**Calculated density of states near the Fermi level, distance to the site's neighbours, change in volume per atom and substitution energy of tungsten-doped crystals**

For 14 tungsten-doped crystals, the density of states near the Fermi level, distance to the site's neighbours, change in volume per atom and substitution energy were calculated with PBEsol using VASP, and the results are given below.

```
crystal     crystal structure                                                              defect  DOS within 0.4 eV of the Fermi level (states/eV per atom)  mean distance to neighbours (Å)  change in volume (%)  substitution energy (eV)
Nb3Ir                   Pm-3n                                           W-doped, cell of 32 atoms                                                       0.77                            2.953                -0.382                     0.521
Re3N                     Amm2  W-doped, +3% biaxial strain in the (11-20) plane, cell of 32 atoms                                                       0.48                            2.801                 0.179                     0.141
TaNbAl6                P4/mmm                                           W-doped, cell of 32 atoms                                                       0.18                            2.800                -0.748                     1.233
Ti3Cu              Cu3Au type                                           W-doped, cell of 32 atoms                                                       1.39                            2.748                -0.321                     0.090
ZrTiSi2Ge2                 P2                                           W-doped, cell of 24 atoms                                                       0.30                            2.727                -2.656                     1.213
TiMoSi4                  F222                                           W-doped, cell of 36 atoms                                                       0.37                            2.649                 0.027                     0.464
TaNbRu2                P4/mmm                                           W-doped, cell of 32 atoms                                                       0.86                            2.642                -0.235                     1.177
Ti3V2Si3             P6_3/mcm                                           W-doped, cell of 32 atoms                                                       0.69                            2.558                 0.802                     0.596
Zr3HfC4                 Pm-3m                                           W-doped, cell of 32 atoms                                                       0.20                            2.247                -1.407                     1.837
TaNb2CN2                P-6m2                                           W-doped, cell of 24 atoms                                                       0.34                            2.206                -0.698                     0.503
HfTa2NbN4               P-6m2                                           W-doped, cell of 32 atoms                                                       0.24                            2.197                -0.774                     3.116
MoC                   WC type                                           W-doped, cell of 36 atoms                                                       0.22                            2.181                 0.087                    -0.008
TaNbN                    P3m1                                           W-doped, cell of 27 atoms                                                       0.43                            2.145                -0.472                     1.380
NbMoN2                  P-3m1                                           W-doped, cell of 32 atoms                                                       0.44                            2.127                 0.159                     0.445
```

Crystals with a higher substitution energy mostly have a smaller change in volume per atom, though not without exception. The tendency does not hold for W-doped Ti3V2Si3 and W-doped Ti3Cu. With 0.596 eV against 0.090 eV, W-doped Ti3V2Si3 leads in substitution energy, while its change in volume per atom of 0.802 % is larger than the -0.321 % of W-doped Ti3Cu. In substitution energy, W-doped TaNbAl6 and W-doped ZrTiSi2Ge2 are close, at 1.233 eV and 1.213 eV, yet in change in volume per atom they are well apart, at -0.748 % and -2.656 %. Of all entries, W-doped HfTa2NbN4 has the highest substitution energy, 3.116 eV, and W-doped MoC the lowest, -0.008 eV. All defects are neutral. Their energies are given for atoms exchanged with the pure elements.